# Density and basal-plane phonon-limited resistivity at 300 K across crystals of space group P4/mmm that contain rhodium

Using the unnamed code with r2SCAN, we obtained the density and basal-plane phonon-limited resistivity at 300 K of 17 crystals of space group P4/mmm that contain rhodium, listed in the table below.

\begin{tabular}{lrr}
\hline
crystal & density (g/cm³) & basal-plane phonon-limited resistivity at 300 K (μΩ cm) \\
\hline
Ti3Rh2Mo & 8.20 & 24.75 \\
TiAl2Rh & 5.77 & 20.17 \\
NbPtRh2 & 13.84 & 17.44 \\
AlCuRh2 & 9.52 & 14.95 \\
Pt3Rh & 19.16 & 11.79 \\
NbAl5Rh4 & 7.64 & 10.86 \\
Al2CuRh & 6.99 & 10.63 \\
NbCo2Rh & 10.28 & 10.36 \\
AlRh2W & 12.46 & 9.16 \\
NbNi2Rh & 10.07 & 9.15 \\
Al3NiRh2 & 7.50 & 9.05 \\
Al2NiRh & 7.15 & 8.74 \\
NbRhIr2 & 16.39 & 7.86 \\
Al4CuRh5 & 8.70 & 7.57 \\
PtRh & 17.07 & 7.50 \\
RhW & 16.27 & 7.24 \\
Al3Rh2Ru & 8.13 & 5.47 \\
\hline
\end{tabular}

No crystal in the table exceeds the density of Pt3Rh, and none falls below that of TiAl2Rh. Knowing the basal-plane phonon-limited resistivity at 300 K of a crystal here says little about its density. Crystals that contain platinum (3 in the table) reach a mean density of 16.69 g/cm³, compared with 9.65 g/cm³ for the rest. Al4CuRh5 and PtRh nearly match in basal-plane phonon-limited resistivity at 300 K (7.57 μΩ cm and 7.50 μΩ cm). In density they are clearly apart, with 8.70 g/cm³ for Al4CuRh5 and 17.07 g/cm³ for PtRh.